Calculated shear modulus and mean nearest-neighbour distance of crystals that contain gallium

This table contains shear modulus and mean nearest-neighbour distance of 18 crystals that contain gallium, computed at the PET-OMat-S level with UPET.

| crystal | structure | shear modulus (GPa) | mean nearest-neighbour distance (Å) |
|---|---|---|---|
| AlGa2P2N | I-4m2 | 57.07 | 2.215 |
| Al2GaIn2As5 | R3m | 31.55 | 2.518 |
| Ga2In2As3N | Pm | 31.46 | 2.330 |
| GaCuAg5Sn | Amm2 | 14.10 | 2.878 |
| Al3GaSb3P | R3m | 30.93 | 2.538 |
| AlGa2In2N5 | I-4m2 | 82.11 | 2.004 |
| Ga2Au | antifluorite | 18.32 | 2.683 |
| GaIn7Sb7N | Cm | 17.75 | 2.654 |
| AlGa2In2P5 | I-4m2 | 38.96 | 2.432 |
| AlGa8InSb10 | Pm | 27.04 | 2.696 |
| LaTiGa4 | P6/mmm | 37.62 | 2.723 |
| AlGa4In3Sb8 | Pm | 22.83 | 2.723 |
| AlGaIn6N8 | P3m1 | 63.83 | 2.028 |
| Al4GaCo5 | P4/mmm | 92.40 | 2.473 |
| GaInAg2Te4 | Aem2 | 12.68 | 2.726 |
| Al2Ga2BiAs3 | Fmm2 | 34.42 | 2.524 |
| AlGaNiRu | P4mm | 81.92 | 2.557 |
| Al3GaFe2 | C2 | 60.14 | 2.509 |

Al4GaCo5 shows the highest shear modulus of the table and GaInAg2Te4 the lowest. Where the shear modulus is higher, the mean nearest-neighbour distance is usually smaller. One exception is given by AlGaNiRu and Ga2In2As3N, with values of shear modulus of 81.92 GPa and 31.46 GPa and values of mean nearest-neighbour distance of 2.557 Å and 2.330 Å. Here the crystal with the higher shear modulus, AlGaNiRu, has the larger mean nearest-neighbour distance.